Calculated minimum direct gaps of crystals that contain arsenic

For 18 crystals that contain arsenic I calculated the minimum direct gaps with PBE0, using VASP, and the following table sets out the results. For the structures I relied on a prior relaxation with PBE, a separate method from the one behind these numbers. I have included the mean atomic mass, but it was not calculated in the same sense as the other columns. It comes from the formula alone. I should add that calculations of this kind cannot show whether every crystal here can be made. Some exist only on paper.

```
crystal         structure  minimum direct gap (eV)  mean atomic mass (u)
Al2SbAs               R3m                      1.7                    63
GaAs             wurtzite                      1.7                    72
K2CuAs               Cmcm                      2.5                    54
GaIn2As3           P6_3mc                      0.4                    87
Ga2InAs3             P3m1                      1.0                    80
In4SbAs3            P-43m                      0.8                   101
In2AsP               P3m1                      1.2                    84
Al4In2Sb4AsP         P3m1                      0.8                    78
InAs             wurtzite                      0.8                    95
AlIn5As4P2             Pm                      1.5                    80
Al5As3P2              R3m                      3.5                    42
TaAsO4               Pnna                      5.0                    53
InAs          zinc blende                      0.8                    95
Ga2B2Sb2AsP            Pm                      1.0                    64
Al6SbAsP4              Cm                      2.2                    40
GaInAsP              Pmm2                      1.5                    73
Al3SbAs2               Cm                      2.1                    59
HgAs2O6             P-31m                      3.6                    50
```

The minimum direct gap ranges from 0.4 eV for GaIn2As3 up to 5.0 eV for TaAsO4. As a rough rule, the higher the mean atomic mass, the smaller the minimum direct gap, with some exceptions. I would point to In2AsP and Al4In2Sb4AsP as a case that goes against this. Although In2AsP has the higher mean atomic mass (84 u, compared with 78 u), its minimum direct gap (1.2 eV) is larger than that of Al4In2Sb4AsP (0.8 eV). The mean minimum direct gap is 1.0 eV for the 9 crystals that contain indium and 2.6 eV for all others.